**Point defects in crystals that contain scandium: calculated maximum atomic spin moment and maximum gap near the Fermi level**

The following table contains calculated values of the maximum atomic spin moment and maximum gap near the Fermi level for 7 point defects in crystals that contain scandium. The calculations were performed in the unnamed plane-wave code with HSE06. All crystal structures had been relaxed with PBEsol before the present calculations were made.

```
crystal     crystal structure                                                               defect  max. spin moment of an atom (μB)  max. gap near the Fermi level (eV)
ScAl2N3                P6_3mc                                           Si-doped, cell of 36 atoms                               0.1                               4.200
ScGaIn2O6                  R3                                           Cd-doped, cell of 40 atoms                               0.1                               3.124
MgScGaSnN4                 Pm  Si-doped, +3.6% biaxial strain in the (100) plane, cell of 32 atoms                               0.2                               1.014
ScAl2GaN4                  Pm    Mg-doped, +3% biaxial strain in the (010) plane, cell of 32 atoms                               0.3                               2.999
Sc2Si2O7                 C2/m                                  Sc-on-Si antisite, cell of 33 atoms                               0.5                               5.347
LuScSi2O7                  C2                                            N-doped, cell of 33 atoms                               0.5                               3.338
ScFeBi2O6                  R3                                           Sn-doped, cell of 40 atoms                               3.8                               2.773
```

Of the crystals in the table, the Sc-on-Si antisite in Sc2Si2O7 has the largest maximum gap near the Fermi level, at 5.347 eV, and Si-doped MgScGaSnN4 has the smallest, at 1.014 eV. From these data, no systematic connection between maximum atomic spin moment and maximum gap near the Fermi level can be identified. For the 3 crystals in the table that contain gallium, the mean maximum gap near the Fermi level amounts to 2.379 eV. The remaining crystals average 3.915 eV.